# Calculated electron affinity, ionisation energy, minimum direct gap and surface energy for films with (001) faces

The table lists electron affinity, ionisation energy, minimum direct gap and surface energy for 10 films with (001) faces. All values were calculated at the r2SCAN level with GPAW 26.7.0.

| crystal | crystal structure | film | electron affinity (eV) | ionisation energy (eV) | minimum direct gap (eV) | surface energy (J/m²) |
|---|---|---|---|---|---|---|
| HfO2(001) | Pbca | 10.1 Å | 3.7 | 7.497 | 3.928 | 1.97 |
| TiO2(001) | rutile | 7.4 Å | 4.0 | 5.944 | 2.050 | 1.91 |
| TiGeO4(001) | P2_1/c | 9.8 Å | 4.7 | 7.109 | 2.409 | 1.30 |
| SnO2(001) | Fd-3m | 6.7 Å | 4.9 | 6.532 | 1.681 | 1.04 |
| LuVO4(001) | I4_1/a | 8.2 Å | 4.8 | 7.760 | 2.922 | 0.87 |
| CaMoO4(001) | I4_1/a | 11.3 Å | 4.1 | 7.713 | 3.652 | 0.56 |
| InAs(001) | Pa-3 | 11.3 Å | 4.4 | 5.008 | 0.607 | 0.47 |
| LiH(001) | rock salt | 4.0 Å | 1.5 | 4.311 | 4.412 | 0.37 |
| NaH(001) | rock salt | 12.0 Å | 0.6 | 4.410 | 4.544 | 0.25 |
| AgCl(001) | rock salt | 21.8 Å | 4.2 | 5.653 | 2.699 | 0.22 |

NaH(001) has the largest minimum direct gap here (4.544 eV). InAs(001) has the smallest (0.607 eV). Crystals with a larger electron affinity mostly have a smaller minimum direct gap. The tendency does not hold for LuVO4(001) compared with TiO2(001). LuVO4(001) has the larger electron affinity, 4.8 eV against 4.0 eV. Its minimum direct gap of 2.922 eV is still larger than the 2.050 eV of TiO2(001).